For 9 films that contain platinum we have calculated the density of states near the Fermi level and work function with PBE, and the runs were done in GPAW with local orbitals. The results are tabulated below. The geometries used here come from an earlier relaxation with PBEsol.

| crystal | crystal structure | film | DOS within 0.2 eV of the Fermi level (states/eV per atom) | work function (eV) |
|---|---|---|---|---|
| PtGe2(100) | Pnnm | 8.6 Å | 0.63 | 4.78 |
| PtBi2(100) | I4/mmm | 6.8 Å | 0.57 | 4.26 |
| AlCuPtIr(110) | – | 8 Å, Pt at the surface | 0.62 | 5.15 |
| FePt(110) | – | 8 Å, Fe at the surface | 1.09 | 4.96 |
| Pt4Si2GeSn(010) | – | 12 Å, Sn at the surface | 0.41 | 4.43 |
| Pt2Ru3(001) | – | 9 Å, Pt at the surface | 1.06 | 5.41 |
| ZrPtGe2(100) | Pmn2_1 | 4.1 Å | 0.59 | 4.50 |
| Li2Pt(11-20) | P6/mmm | 12.5 Å | 0.25 | 3.48 |
| Pt2Ge(10-10) | P-62m | 5.9 Å | 0.42 | 5.08 |

Of the crystals listed, FePt(110) has the highest density of states near the Fermi level, at 1.09 states/eV per atom, whilst Li2Pt(11-20) has the lowest, at 0.25 states/eV per atom. Taken across the table, the crystals with the higher density of states near the Fermi level mostly show the larger work function too. PtGe2(100) goes against this: its density of states near the Fermi level is higher than that of Pt2Ge(10-10) (0.63 states/eV per atom against 0.42 states/eV per atom), yet its work function is smaller (4.78 eV against 5.08 eV).